### A comparison of minimum direct gap and effective electron mass across crystals that contain oxygen

This table collects calculated minimum direct gap and effective electron mass for 9 crystals that contain oxygen. The calculations were carried out in VASP with r2SCAN+rVV10. Before these calculations, the structures were relaxed using a different method, PBEsol. The mean atomic mass in the table is not a calculated result, as it follows directly from the chemical formula.

| crystal | structure | minimum direct gap (eV) | electron mass (mₑ) | mean atomic mass (u) |
|---|---|---|---|---|
| GeSn3O8 | Cmmm | 1.531 | 0.2 | 46.40 |
| Sr2HfPbO6 | P4/mmm | 1.741 | 0.2 | 65.69 |
| Mg2HfTiO6 | Fm-3m | 1.837 | 0.3 | 37.10 |
| BaSrHf2O6 | Amm2 | 4.519 | 0.5 | 67.79 |
| Ba2ScTaO6 | Pmm2 | 1.663 | 0.5 | 59.66 |
| BaSr2Zr3O9 | P4/mmm | 4.115 | 0.5 | 48.68 |
| HfSi3O8 | C2 | 5.601 | 0.6 | 32.56 |
| LaYO3 | P3m1 | 4.845 | 1.0 | 55.16 |
| ZrSiO4 | P2_12_12 | 3.769 | 1.0 | 30.55 |

The minimum direct gap ranges from 1.531 eV for GeSn3O8 up to 5.601 eV for HfSi3O8. The data suggest that the minimum direct gap tends to increase with the effective electron mass, even if not every crystal follows this. Ba2ScTaO6 and Mg2HfTiO6 are a case where the tendency fails, since Ba2ScTaO6 has the larger effective electron mass (0.5 mₑ compared with 0.3 mₑ) but a minimum direct gap that is smaller (1.663 eV compared with 1.837 eV).